## Record of mean nearest-neighbour distance and band gap for crystals of three elements

This entry records the mean nearest-neighbour distance and band gap of 9 crystals of three elements. The values came from r2SCAN+D3(BJ) calculations run in GPAW.

```
crystal          structure  mean nearest-neighbour distance (Å)  band gap (eV)
Mg2SbI                 R3m                                2.754           0.73
Mo2Te3Se                Pm                                2.659           0.00
Hf3Se5S                 R3                                2.609           0.89
Al3Sb2As              P3m1                                2.554           0.93
Ga2BiAs              P-4m2                                2.551           0.00
CuAg3Cl4             P-43m                                2.412           0.77
HfSnCl8                 P2                                2.380           2.94
Ga2TeS2             I4_1md                                2.349           2.46
CsMgF3    cubic perovskite                                2.265           8.06
```

A larger band gap tended to go with a smaller mean nearest-neighbour distance in this table. Against this tendency, the mean nearest-neighbour distance of Hf3Se5S (2.609 Å) was larger than that of Ga2BiAs (2.551 Å), even though Hf3Se5S had the larger band gap (0.89 eV against 0.00 eV).